**Formation energy and lattice parameter a across crystals of space group R-3 that contain selenium**

Calculated formation energy and lattice parameter a for 8 crystals of space group R-3 that contain selenium follow. Method: PBE+D3(BJ), program: VASP. Unlike the other columns, mean atomic mass is fixed by the formula.

| crystal | formation energy (eV/atom) | a (Å) | mean atomic mass (u) |
|---|---|---|---|
| CaSbSe3 | -0.7589 | 6.947 | 79.8 |
| Zr2HfSe6 | -1.3411 | 6.459 | 92.8 |
| BeSbSe3 | -0.0732 | 6.411 | 73.5 |
| AsHSe3 | 0.2285 | 6.396 | 62.6 |
| SrSbSe3 | -0.7684 | 7.185 | 89.3 |
| Pt2SnSe6 | -0.3916 | 6.590 | 109.2 |
| MgSe3N | -0.0517 | 5.974 | 55.0 |
| PtSn2Se6 | -0.3970 | 6.604 | 100.7 |

Lattice parameter a is largest for SrSbSe3, at 7.185 Å, and smallest for MgSe3N, at 5.974 Å. Crystals with a higher formation energy mostly have a smaller lattice parameter a. The tendency does not hold for CaSbSe3 and Zr2HfSe6. Despite a higher formation energy (-0.7589 eV/atom against -1.3411 eV/atom), CaSbSe3 has a larger lattice parameter a, 6.947 Å against 6.459 Å. Mean lattice parameter a: 6.848 Å for the 3 crystals that contain antimony, 6.405 Å for the rest.